# Crystals of space group Cmmm: density and mean nearest-neighbour distance

Below are the density and mean nearest-neighbour distance of 8 crystals of space group Cmmm. They were calculated with PBEsol. The program was SIESTA. The mean atomic mass is fixed by the composition. It was not calculated.

| crystal | density (g/cm³) | mean atomic mass (u) | mean nearest-neighbour distance (Å) |
|---|---|---|---|
| CrNF | 4.563 | 28.3 | 1.9071 |
| HfSn2Pb3O9 | 9.429 | 78.8 | 2.1833 |
| Mg3ZnS4 | 3.188 | 33.3 | 2.5737 |
| AgAu2 | 15.914 | 167.3 | 2.7214 |
| In2CoAu | 10.226 | 121.4 | 2.7200 |
| Co2NiSi6 | 5.013 | 38.3 | 2.3045 |
| Cr2AlB2 | 5.458 | 30.5 | 2.0145 |
| V2O5 | 3.822 | 26.0 | 1.8037 |

AgAu2 has the largest mean nearest-neighbour distance in the table, at 2.7214 Å. V2O5 has the smallest, at 1.8037 Å. Crystals with a larger mean nearest-neighbour distance mostly have a higher mean atomic mass as well. Compare Mg3ZnS4 with HfSn2Pb3O9. The mean nearest-neighbour distance is larger for Mg3ZnS4 (2.5737 Å against 2.1833 Å). The mean atomic mass is lower for Mg3ZnS4 (33.3 u against 78.8 u). This runs against the tendency.